For 13 crystals of space group P-42m, I give the transverse speed of sound, lattice parameter a and elastic constant C44 below. These are calculated values, obtained with PET-OMAD-S as implemented in UPET.

| crystal | transverse speed of sound (km/s) | a (Å) | C44 (GPa) |
|---|---|---|---|
| Al2HgTe4 | 1.600 | 5.9357 | 16.9 |
| In4SbAs2P | 2.112 | 6.1510 | 32.7 |
| Al4SbAsN2 | 2.728 | 4.8044 | 33.2 |
| Y6AlInN8 | 2.579 | 5.1140 | 44.3 |
| Al4SbAs2P | 3.120 | 5.7429 | 45.6 |
| Al4SbAsP2 | 3.289 | 5.6878 | 46.0 |
| Ga4SbAs2P | 2.691 | 5.7222 | 48.6 |
| AlGa2InP4 | 3.127 | 5.5502 | 50.8 |
| Si14GePb | 3.587 | 5.5265 | 52.6 |
| Al6GaBP8 | 4.313 | 5.3490 | 60.3 |
| Si14GeC | 4.589 | 5.3092 | 66.6 |
| Al4AsPN2 | 4.459 | 4.9506 | 72.5 |
| AlGaIn2N4 | 3.529 | 4.6845 | 103.3 |

I find the highest elastic constant C44 for AlGaIn2N4 (103.3 GPa) and the lowest for Al2HgTe4 (16.9 GPa). Where the transverse speed of sound is higher, the elastic constant C44 is usually higher too. Compare Al4SbAs2P with Ga4SbAs2P: Al4SbAs2P has the higher transverse speed of sound (3.120 km/s versus 2.691 km/s), but an elastic constant C44 (45.6 GPa) that is lower than that of Ga4SbAs2P (48.6 GPa). For Si14GePb and AlGaIn2N4, a near match in transverse speed of sound (3.587 km/s, 3.529 km/s) comes with a clear gap in elastic constant C44 (52.6 GPa, 103.3 GPa). For the 4 entries that contain gallium, the mean elastic constant C44 comes to 65.8 GPa. For the others it is 45.6 GPa. I see no consistent direction for the elastic constant C44 in the series Al4SbAs2P 45.6 GPa, Ga4SbAs2P 48.6 GPa, In4SbAs2P 32.7 GPa, where one element moves down its group.